## Point defects in crystals that contain aluminium: calculated distance to the site's neighbours and substitution energy

This table summarises the distance to the site's neighbours and substitution energy of 12 point defects in crystals that contain aluminium. Each value comes from a SevenNet-0+D3(BJ) calculation run in SevenNet 0.13.0.

| crystal | crystal structure | defect | mean distance to neighbours (Å) | substitution energy (eV) |
|---|---|---|---|---|
| InAlSb2 | R3m | Ge-doped, cell of 28 atoms | 2.749 | 0.574 |
| Al2AsP | P-4m2 | Te-doped, cell of 32 atoms | 2.666 | 0.614 |
| AlGaIn2P4 | P3m1 | Sn-doped, cell of 32 atoms | 2.560 | 0.946 |
| ScAlN2 | C2/m | S-doped, cell of 48 atoms | 2.360 | 1.270 |
| LaSc2AlO6 | R3 | Cd-doped, cell of 40 atoms | 2.324 | 5.311 |
| Al2GaInO6 | R3 | Cd-doped, cell of 40 atoms | 2.303 | 2.183 |
| Y2AlGaO6 | R3 | In-doped, cell of 40 atoms | 2.237 | 4.655 |
| ScAlIn2O6 | P-6m2 | Cl-doped, cell of 30 atoms | 2.196 | 3.289 |
| Al3GaO6 | R3 | Sn-doped, cell of 40 atoms | 2.074 | 5.353 |
| Al4GaP5 | R3m | C-doped, cell of 30 atoms | 2.025 | 2.233 |
| CsAlO2 | Fd-3m | Zn-doped, cell of 32 atoms | 1.951 | 6.015 |
| GaAl3N4 | Pm | C-doped, cell of 32 atoms | 1.934 | 3.890 |

Of the crystals listed, Ge-doped InAlSb2 has the largest distance to the site's neighbours (2.749 Å) and C-doped GaAl3N4 the smallest (1.934 Å). On the whole, the substitution energy tends to fall as the distance to the site's neighbours rises.

For Cd-doped LaSc2AlO6 and C-doped Al4GaP5 the pattern is reversed: Cd-doped LaSc2AlO6 has the larger distance to the site's neighbours (2.324 Å vs 2.025 Å) but the higher substitution energy (5.311 eV vs 2.233 eV). Cd-doped LaSc2AlO6 and Cd-doped Al2GaInO6 have almost the same distance to the site's neighbours (2.324 Å and 2.303 Å) but clearly different values of substitution energy (5.311 eV and 2.183 eV). For the 4 entries that contain indium, the mean distance to the site's neighbours comes to 2.452 Å. For all other entries it is 2.196 Å. Defect energies are given for neutral defects, with atoms exchanged with the pure elements.